The table below lists the mean nearest-neighbour distance and density of states near the Fermi level of 9 crystals that contain scandium. All values were calculated with r2SCAN in VASP 6.6.1.

| crystal | structure | mean nearest-neighbour distance (Å) | DOS within 0.2 eV of the Fermi level (states/eV per atom) |
|---|---|---|---|
| ScCu2IN2 | P-6m2 | 2.1756 | 0.8 |
| Sc3GaO | Pm-3m | 2.3536 | 0.6 |
| CaScSiH | P-6m2 | 2.3924 | 0.1 |
| ScNi2Ge2 | I4/mmm | 2.4497 | 0.7 |
| Sc2TlP3 | P-6m2 | 2.6965 | 0.3 |
| ScAs | NiAs type | 2.7690 | 0.1 |
| ScSi4Sn3 | Pm-3m | 2.8037 | 0.6 |
| Sc2TiNbAg4 | Pmm2 | 2.8982 | 1.0 |
| ScBi | rock salt | 3.0069 | 0.2 |

Knowing the density of states near the Fermi level of a crystal in this table tells you little about its mean nearest-neighbour distance. Looking at the mean nearest-neighbour distance column, the largest value is 3.0069 Å for ScBi and the smallest is 2.1756 Å for ScCu2IN2.